### Band gap, ionisation energy and electron affinity of films with (0001) faces from calculation

The table lists the band gap, ionisation energy and electron affinity of 18 films with (0001) faces, calculated with PBE in Quantum ESPRESSO 7.5.

\begin{tabular}{lrrrrr}
\hline
crystal & crystal structure & film & band gap (eV) & ionisation energy (eV) & electron affinity (eV) \\
\hline
Li3Bi(0001) & – & 8 Å, Li at the surface & 0.93 & 3.1 & 2.150 \\
Y2O3(0001) & R-3c & 5.0 Å & 2.01 & 3.4 & 1.357 \\
CaMgSn2O6(0001) & – & 10 Å, Ca at the surface & 2.57 & 3.6 & 1.067 \\
YIn3O6(0001) & – & 10 Å, Y at the surface & 1.80 & 3.7 & 1.872 \\
InCu3O2(0001) & R-3m & 9.8 Å & 0.15 & 4.5 & 4.348 \\
Si(0001) & P6\_3/mmc & 12.6 Å, H-capped & 0.76 & 4.6 & 3.818 \\
SiGe(0001) & R-3m & 6.5 Å, H-capped & 1.32 & 4.8 & 3.510 \\
Cu3AgO2(0001) & R-3m & 6.1 Å & 1.01 & 5.4 & 4.435 \\
MgO(0001) & – & 11 Å, Mg at the surface & 3.32 & 5.5 & 2.210 \\
La2O3(0001) & P-3m1 & 18.5 Å & 3.99 & 5.5 & 1.540 \\
Mg3Zn2O5(0001) & – & 11 Å, Zn at the surface & 2.03 & 5.8 & 3.796 \\
Ge3N4(0001) & – & 8 Å, N at the surface & 0.72 & 5.9 & 5.215 \\
Ga2O3(0001) & – & 9 Å, Ga at the surface & 2.67 & 6.8 & 4.166 \\
GaIn3O6(0001) & – & 10 Å, Ga at the surface & 1.63 & 7.0 & 5.348 \\
Si2SO3(0001) & – & 7 Å, S at the surface & 2.81 & 7.1 & 4.309 \\
SnO2(0001) & P3\_121 & 6.4 Å & 1.43 & 8.0 & 6.604 \\
GeO2(0001) & P3\_221 & 5.8 Å & 2.05 & 8.2 & 6.127 \\
SiO2(0001) & P3\_221 & 14.7 Å & 3.73 & 8.4 & 4.644 \\
\hline
\end{tabular}

Crystals with a higher ionisation energy tend to have a larger electron affinity as well. MgO(0001) departs from this trend. Its ionisation energy is higher than that of InCu3O2(0001) (5.5 eV against 4.5 eV), yet its electron affinity is smaller (2.210 eV against 4.348 eV). The ionisation energy of Cu3AgO2(0001) (5.4 eV) is close to that of La2O3(0001) (5.5 eV), whereas their electron affinity differs clearly, 4.435 eV compared with 1.540 eV. The ionisation energy is highest for SiO2(0001) (8.4 eV) and lowest for Li3Bi(0001) (3.1 eV).